Below you find the outward shift of the neighbours, defect formation energy and maximum shift of a host atom of 8 point defects in crystals that contain antimony. None of these values were measured. They were calculated with r2SCAN in VASP 6.6.1.

| crystal | crystal structure | defect | mean outward shift of neighbours (Å) | defect formation energy (eV) | max. shift of a host atom (Å) |
|---|---|---|---|---|---|
| Al2Ga3Sb3As2 | R3m | Sb-on-Al antisite (next to 4 Sb), cell of 30 atoms | 0.249 | 2.234 | 0.4 |
| GaIn4Sb3As2 | R3m | In-on-As antisite (site 2 of 2), cell of 30 atoms | 0.085 | 1.897 | 0.1 |
| Al3GaSbAs3 | R3m | As-on-Ga antisite, cell of 32 atoms | 0.124 | 1.891 | 0.2 |
| Ga3InSb4 | P-43m | Sb-on-Ga antisite, cell of 32 atoms | 0.264 | 1.880 | 0.3 |
| Ru3Sb | Cu3Au type | Sb-on-Ru antisite, cell of 32 atoms | 0.045 | 0.431 | 0.2 |
| In2SbAs | P3m1 | Sb-on-As antisite, cell of 36 atoms | 0.134 | 0.240 | 0.1 |
| In2SbP | P3m1 | Sb-on-P antisite, cell of 36 atoms | 0.194 | 0.103 | 0.2 |
| SrHfSb2Te2 | P4mm | Te-on-Sb antisite, cell of 24 atoms | 0.043 | 0.043 | 0.1 |

Now compare the outward shift of the neighbours with the maximum shift of a host atom. Crystals with a larger outward shift of the neighbours mostly have a larger maximum shift of a host atom as well. This is a tendency, not a strict rule. Take the Sb-on-As antisite in In2SbAs and the Sb-on-Ru antisite in Ru3Sb as a counterexample. Their outward shift of the neighbours values are 0.134 Å and 0.045 Å. Their maximum shift of a host atom values are 0.1 Å and 0.2 Å. So the Sb-on-As antisite in In2SbAs has the larger outward shift of the neighbours, but its maximum shift of a host atom is smaller.

The defect energies are for atoms exchanged with the pure elements. All of the defects are neutral.